Listed below are 12 crystals of space group Cm together with their formation energy, volume per atom, density of states near the Fermi level and density. Each value is the result of a PBE calculation performed in SIESTA.

| crystal | formation energy (eV/atom) | volume per atom (Å³) | DOS within 0.2 eV of the Fermi level (states/eV per atom) | density (g/cm³) |
|---|---|---|---|---|
| Al3NiAg3 | −0.1883 | 15.630 | 0.26 | 7.031 |
| Fe3NiC4 | 0.5362 | 8.296 | 0.59 | 6.862 |
| SiSn2C | 0.4000 | 20.607 | 0.33 | 5.591 |
| Si9C | 0.1151 | 18.322 | 0.03 | 2.400 |
| SiSnPb | 0.2453 | 33.060 | 0.13 | 5.927 |
| TaVCN | −0.8073 | 10.213 | 0.67 | 10.483 |
| In4BiSbP2 | −0.0797 | 32.562 | 0.10 | 5.431 |
| Al3NiCu3 | −0.3075 | 12.817 | 0.24 | 6.113 |
| Fe3NiP4 | −0.3239 | 11.448 | 0.51 | 6.348 |
| Ta3Si5Ge | −0.3675 | 15.071 | 0.28 | 9.254 |
| TiNbMo2N4 | −0.9722 | 10.329 | 0.47 | 7.811 |
| BaLaBi2Sb2 | −0.6251 | 36.342 | 0.65 | 7.141 |

Across the table, the density tends to decrease as the formation energy increases, though not in every case. Not every pair follows the trend, however. Fe3NiC4 has a higher formation energy than In4BiSbP2, with 0.5362 eV/atom compared with −0.0797 eV/atom, but its density of 6.862 g/cm³ is higher than the 5.431 g/cm³ of In4BiSbP2. The highest density in the table belongs to TaVCN (10.483 g/cm³), the lowest to Si9C (2.400 g/cm³).

The densities obtained here are likely slightly too low, since PBE usually gives volumes slightly larger than measured.